## Band gaps for a set of crystals of space group R3

For 11 crystals of space group R3, band gaps were computed with GPAW 26.7.0 at the revPBE level and are collected below. Before the present calculations, each structure was relaxed with PBE. Unlike the other columns, the mean atomic mass comes from the formula alone.

```
crystal     band gap (eV)  mean atomic mass (u)
Li7BiO6              2.07                 25.25
MgCdSiGeO6           2.89                 33.34
Li2TaVO6             2.41                 34.18
Li2NbBiO6            1.41                 41.18
Ga3InO6              1.93                 42.00
ScIn3O6              2.08                 48.54
Co4Si3Ge             0.00                 49.08
Cu2MoSnS6            0.00                 53.41
Co8Si3Ge5            0.00                 57.43
Cu2MoSnSe6           0.00                 81.56
Cu2MoSnTe6           0.00                110.74
```

Crystals with a larger band gap tend to have a lower mean atomic mass. For Li2TaVO6 and Li7BiO6, the trend is reversed: 2.41 eV against 2.07 eV in band gap, but 34.18 u against 25.25 u in mean atomic mass, so the mean atomic mass of Li2TaVO6 is higher. On average, band gap is 2.13 eV for the 6 crystals that contain oxygen and 0.00 eV for the rest. Band gaps calculated with revPBE are usually smaller than measured ones.